**Maximum atomic orbital moment and maximum atomic spin moment of point defects in crystals that contain magnesium**

Calculated values of maximum atomic orbital moment and maximum atomic spin moment for 9 point defects in crystals that contain magnesium are collected in the table. The calculations used PBEsol+SOC in VASP. The crystal structures were relaxed beforehand with another method, HSE06.

| crystal | crystal structure | defect | max. orbital moment of an atom (μB) | max. spin moment of an atom (μB) |
|---|---|---|---|---|
| MgSe | zinc blende | Mn-doped, cell of 54 atoms | 0.01 | 4.28 |
| MgO | rock salt | V-doped, cell of 54 atoms | 0.03 | 2.54 |
| MgF2 | rutile | 12.5% O | 0.01 | 0.72 |
| MgWO4 | P2/c | P-doped, cell of 24 atoms | 0.07 | 0.55 |
| La2MgHfO6 | P2_1/c | 8.33% N | 0.01 | 0.49 |
| MgO2 | Pa-3 | Bi-doped, cell of 48 atoms | 0.00 | 0.39 |
| MgAl2O4 | Cmcm | P-doped, cell of 70 atoms | 0.00 | 0.34 |
| Mg2ZnSe2S | Cmc2_1 | Cu-doped, cell of 48 atoms | 0.01 | 0.31 |
| Mg2CdSeS2 | Cmc2_1 | Sb-doped, cell of 36 atoms | 0.04 | 0.27 |

Mn-doped MgSe shows the largest maximum atomic spin moment here (4.28 μB), Sb-doped Mg2CdSeS2 the smallest (0.27 μB). The maximum atomic spin moment does not follow the maximum atomic orbital moment in any clear way across these crystals.